Bulk modulus, band gap and Poisson's ratio calculated for crystals of space group Immm

Calculations with PBEsol, run in VASP, gave the bulk modulus, band gap and Poisson's ratio of 15 crystals of space group Immm, which are listed in the table. Unlike the other columns, the mean atomic mass did not come from the calculations. It followed directly from the formula.

```
crystal,bulk modulus (GPa),band gap (eV),mean atomic mass (u),Poisson's ratio
Na9Sb2P,23.2,0.48,40,0.257
HfVSn2O8,209.2,0.00,50,0.305
Hf3Ti2C5,255.8,0.00,69,0.210
ZrTi2C3,250.3,0.00,37,0.220
Na2TiO3,112.9,1.37,24,0.209
W3SnO8,234.9,0.00,67,0.328
Hf3SnO8,218.4,2.66,65,0.300
ScTi2N3,268.8,0.00,30,0.215
Y2AlN3,179.6,0.56,41,0.262
Mg2NiO3,179.1,1.34,26,0.238
Ge3SnO8,214.3,1.18,39,0.280
Hf3GeO8,223.6,2.24,61,0.296
Li2TiO3,134.2,2.11,18,0.208
Rb6Te2Se,13.5,1.85,94,0.307
Hf3SiO8,232.7,2.68,58,0.299
```

A higher mean atomic mass tended to go with a higher Poisson's ratio in this set. The tendency did not hold for Hf3Ti2C5 and Ge3SnO8. Although the mean atomic mass of Hf3Ti2C5 was higher (69 u, compared with 39 u), its Poisson's ratio came out lower (0.210, compared with 0.280). W3SnO8 gave the highest Poisson's ratio of all the crystals listed (0.328), and Li2TiO3 gave the lowest Poisson's ratio (0.208).